## Formation energy and density of states near the Fermi level of crystals that contain nickel

Collected below are 18 crystals that contain nickel and their formation energy and density of states near the Fermi level, each value the result of a vdW-DF-cx calculation in VASP 6.6.1.

\begin{tabular}{lrrr}
\hline
crystal & structure & formation energy (eV/atom) & DOS within 0.2 eV of the Fermi level (states/eV per atom) \\
\hline
CoNi2Mo2Si4 & P3m1 & -0.1086 & 0.5 \\
FeCo3Ni3Pt & P-4m2 & -0.0346 & 1.2 \\
MnCo3Ni3Pt & P-4m2 & 0.0023 & 1.5 \\
CoNiPtRu & Pmmm & 0.0999 & 1.7 \\
Nb2CoNi2Si4 & P3m1 & -0.2260 & 0.8 \\
NiPtIrRu & Pmmm & 0.0970 & 1.6 \\
MnNiPtRu & Pmmm & -0.0603 & 1.1 \\
Co3Ni3PtW & P-4m2 & -0.0475 & 1.1 \\
NiPdPtRu & Pmmm & 0.1348 & 1.5 \\
Mn2GaNiN & P4/mmm & -0.3621 & 0.6 \\
NiPtRhRu & Pmmm & 0.0828 & 1.7 \\
Fe2Ni3Pt3 & P-4m2 & -0.1523 & 0.9 \\
FeCoNiPt & Pmmm & -0.1277 & 0.7 \\
FeNi & CsCl type & 0.1091 & 1.6 \\
Co3Ni3CuPt & P-4m2 & 0.0167 & 1.2 \\
Fe2Co3Ni3 & P-4m2 & -0.0387 & 0.8 \\
AlNi & CsCl type & -0.6725 & 0.4 \\
CoNi2W2Si4 & P3m1 & -0.0485 & 0.3 \\
\hline
\end{tabular}

By and large, the higher the formation energy, the higher the density of states near the Fermi level. Not every pair fits. With a formation energy of -0.0485 eV/atom, CoNi2W2Si4 is ahead of Nb2CoNi2Si4 at -0.2260 eV/atom, but its density of states near the Fermi level of 0.3 states/eV per atom is lower than the 0.8 states/eV per atom of Nb2CoNi2Si4. NiPdPtRu and NiPtRhRu break the pattern too: NiPdPtRu has the higher formation energy of the two (0.1348 eV/atom against 0.0828 eV/atom), yet its density of states near the Fermi level of 1.5 states/eV per atom is lower than the 1.7 states/eV per atom of NiPtRhRu.

Whether all of these crystals can be made is a question such calculations do not answer, and a few exist only on paper.